For 9 crystals that contain zirconium, the table reports the mean nearest-neighbour distance and formation energy, computed at the PET-MAD-S 1.6 level in UPET.

| crystal | mean nearest-neighbour distance (Å) | formation energy (eV/atom) |
|---|---|---|
| ZrTi2NbN4 (P2/m) | 2.159 | −1.75 |
| Zr5HfCN5 (Cm) | 2.283 | −1.86 |
| ZrTaC2 (P4/mmm) | 2.287 | −0.88 |
| ScZr2HfCu4Si8 (I4mm) | 2.532 | −0.50 |
| ZrRuSi (P2_1/m) | 2.541 | −0.94 |
| ZrTiSi4 (F222) | 2.593 | −0.49 |
| ZrHf2TaSi4 (Pmm2) | 2.650 | −0.43 |
| ZrTaV4 (Pmma) | 2.655 | −0.02 |
| ZrAg5 (P4/mmm) | 2.907 | −0.01 |

Of the crystals listed, ZrAg5 has the largest mean nearest-neighbour distance (2.907 Å) and ZrTi2NbN4 the smallest (2.159 Å). Across the table, the formation energy mostly rises with the mean nearest-neighbour distance, though not in every case. One case that departs from this is Zr5HfCN5, whose mean nearest-neighbour distance of 2.283 Å exceeds the 2.159 Å of ZrTi2NbN4, while its formation energy of −1.86 eV/atom is lower than the −1.75 eV/atom of ZrTi2NbN4. A similar mean nearest-neighbour distance does not imply a similar formation energy: Zr5HfCN5 (2.283 Å, −1.86 eV/atom) and ZrTaC2 (2.287 Å, −0.88 eV/atom) are an example.